Calculations with PBEsol in GPAW have now been completed for 9 bismuth-doped crystals, and the table presents the resulting density of states near the Fermi level and substitution energy.

```
crystal     crystal structure                                                                defect  DOS within 0.4 eV of the Fermi level (states/eV per atom)  substitution energy (eV)
WSiGe                    Amm2                                            Bi-doped, cell of 24 atoms                                                      0.240                     2.803
Ge2Sn3                   R-3m                                            Bi-doped, cell of 30 atoms                                                      0.215                     0.167
La5Sb3               P6_3/mcm                                            Bi-doped, cell of 32 atoms                                                      1.040                     0.437
SiSn2C                  P-4m2                                            Bi-doped, cell of 32 atoms                                                      0.177                     1.077
NbSiC2                    R3m                                            Bi-doped, cell of 28 atoms                                                      0.386                     3.134
TaNb2N3                 P-6m2  Bi-doped, +1.5% biaxial strain in the (0001) plane, cell of 24 atoms                                                      0.200                     6.678
Si3Ge2SnC2               P3m1                                            Bi-doped, cell of 32 atoms                                                      0.126                     0.461
SiGe2Pb                 P-4m2                                            Bi-doped, cell of 32 atoms                                                      0.176                     0.744
NbS2                        –                                     Bi-doped, sheet, cell of 36 atoms                                                      0.397                     3.609
```

The values of density of states near the Fermi level are bounded by those of Bi-doped La5Sb3 and Bi-doped Si3Ge2SnC2, at 1.040 states/eV per atom and 0.126 states/eV per atom respectively. For these crystals, density of states near the Fermi level and substitution energy appear to vary independently of each other. Averaged over the 4 crystals that contain germanium, the density of states near the Fermi level is 0.189 states/eV per atom. For the remaining crystals the mean is 0.440 states/eV per atom.

All defects considered are neutral. Their energies are given for atoms exchanged with the pure elements.